**Table of density of states near the Fermi level, work function and surface energy for films that contain germanium**

The density of states near the Fermi level, work function and surface energy listed here for 13 films that contain germanium are calculated values (LDA, VASP 6.6.1).

| crystal | crystal structure | film | DOS within 0.2 eV of the Fermi level (states/eV per atom) | work function (eV) | surface energy (J/m²) |
|---|---|---|---|---|---|
| NiPdSiGe(010) | Pmn2_1 | 16.6 Å | 0.394 | 5.0 | 1.7 |
| NiPdGe2(010) | Pmc2_1 | 5.9 Å | 0.538 | 4.6 | 1.8 |
| Pd2Ge(10-10) | P-62m | 5.8 Å | 0.324 | 5.0 | 1.7 |
| Si3Ge3Sn2C2(11-20) | R3m | 5.6 Å | 0.304 | 4.9 | 0.7 |
| MoSiGe(100) | Pmn2_1 | 5.0 Å | 0.607 | 4.9 | 2.3 |
| Ce2SiGe(100) | Pmn2_1 | 3.9 Å | 4.010 | 3.0 | 1.3 |
| Pt2SiGe(100) | Pmn2_1 | 5.4 Å | 0.426 | 5.0 | 1.6 |
| WSiGe(110) | I4mm | 11.6 Å | 0.611 | 4.6 | 2.3 |
| TaSiGe(010) | Fdd2 | 10.9 Å | 0.616 | 4.6 | 2.1 |
| ZrTiSi3Ge(100) | C2 | 6.5 Å | 0.577 | 4.3 | 1.9 |
| Si3Ge2C(11-20) | P3m1 | 5.4 Å | 0.411 | 5.0 | 0.9 |
| Ge3C(11-20) | P3m1 | 5.3 Å | 0.573 | 5.0 | 0.8 |
| MnGe(001) | P2_13 | 9.2 Å | 0.710 | 4.5 | 1.9 |

No crystal in the table exceeds Ce2SiGe(100) in density of states near the Fermi level (4.010 states/eV per atom), and none falls below Si3Ge3Sn2C2(11-20) (0.304 states/eV per atom). Crystals with a higher density of states near the Fermi level tend to have a smaller work function. An exception: Pt2SiGe(100) has a higher density of states near the Fermi level than Si3Ge3Sn2C2(11-20) (0.426 states/eV per atom against 0.304 states/eV per atom), yet its work function is larger (5.0 eV against 4.9 eV).